Computed elastic constant C11 and shear modulus across crystals that contain molybdenum

Below are 17 crystals that contain molybdenum with their elastic constant C11 and shear modulus, as calculated in CP2K with LDA.

| crystal | structure | C11 (GPa) | shear modulus (GPa) |
|---|---|---|---|
| MoSiGe | I4mm | 395.46 | 172.91 |
| ZrMoN2 | P-6m2 | 517.69 | 143.18 |
| MoS2 | P6_3/mmc | 251.99 | 48.73 |
| CrMoS4 | P-6m2 | 245.34 | 46.84 |
| MoSeS | R3m | 222.17 | 41.98 |
| MoAsBr | R3m | 172.84 | 40.71 |
| Mo2TeSeS2 | R3m | 207.73 | 40.20 |
| MoSe2 | P6_3/mmc | 191.87 | 37.97 |
| Mo2TeSe2S | R3m | 191.84 | 37.09 |
| MoTeSe | P6_3mc | 163.32 | 36.27 |
| CrMoSe4 | P-6m2 | 187.48 | 35.91 |
| MoTeSe | P-6m2 | 164.66 | 35.76 |
| Mo2Te3Se | P-3m1 | 149.60 | 33.77 |
| Mo4Te7Se | P3m1 | 143.40 | 33.27 |
| MoTe2 | P6_3/mmc | 137.18 | 32.80 |
| TiMoS4 | P-6m2 | 207.78 | 32.74 |
| TiMoSeS3 | P3m1 | 172.87 | 27.02 |

ZrMoN2 comes out with the highest elastic constant C11, at 517.69 GPa, while MoTe2 has the lowest elastic constant C11, at 137.18 GPa. There is a rough trend that the shear modulus is higher where the elastic constant C11 is higher. TiMoS4 and MoAsBr go the other way. Although the elastic constant C11 of TiMoS4 (207.78 GPa) is higher than that of MoAsBr (172.84 GPa), the shear modulus of TiMoS4 (32.74 GPa) is lower than that of MoAsBr (40.71 GPa). We see this again for TiMoSeS3 compared with Mo2Te3Se: the elastic constant C11 is 172.87 GPa for TiMoSeS3 and 149.60 GPa for Mo2Te3Se, so TiMoSeS3 has the higher elastic constant C11, but the shear modulus of TiMoSeS3 is lower at 27.02 GPa versus 33.77 GPa. Looking at the 10 crystals that contain selenium, their elastic constant C11 averages 179.49 GPa. The other crystals average 275.47 GPa. In the series MoS2 251.99 GPa, MoSe2 191.87 GPa, MoTe2 137.18 GPa, only one element changes, moving down a group, and the elastic constant C11 goes down every time.